The table lists band gap and surface energy for 8 films with (11-20) faces. All values were calculated with PBEsol in the unnamed plane-wave code.

```
crystal            crystal structure   film  band gap (eV)  surface energy (J/m²)
Al3GaP2N2(11-20)                P3m1  3.5 Å          2.568                   0.50
Pb5Te2Se2S(11-20)                R3m  8.8 Å          0.982                   0.34
TaC(11-20)                   WC type  7.6 Å          0.000                   2.84
MgSc2N(11-20)               P6_3/mmc  8.0 Å          0.000                   1.42
AlCu(11-20)                     R-3m  8.2 Å          0.000                   1.37
HfTiCN(11-20)                    R3m  6.3 Å          0.000                   3.35
Si3C(11-20)                      R3m  9.9 Å          0.000                   0.97
Mn2NiAuSb2(11-20)                R3m  4.3 Å          0.000                   1.03
```

Of all the crystals here, HfTiCN(11-20) has the highest surface energy. Its value is 3.35 J/m². The lowest surface energy is that of Pb5Te2Se2S(11-20), 0.34 J/m². As a rule, a larger band gap goes with a lower surface energy. Some crystals may not follow it. Al3GaP2N2(11-20) goes against this. Its band gap is larger than that of Pb5Te2Se2S(11-20), 2.568 eV against 0.982 eV. Yet its surface energy is higher: 0.50 J/m² against 0.34 J/m². A mean surface energy of 2.39 J/m² holds for the 3 crystals that contain carbon. The remaining crystals average 0.93 J/m².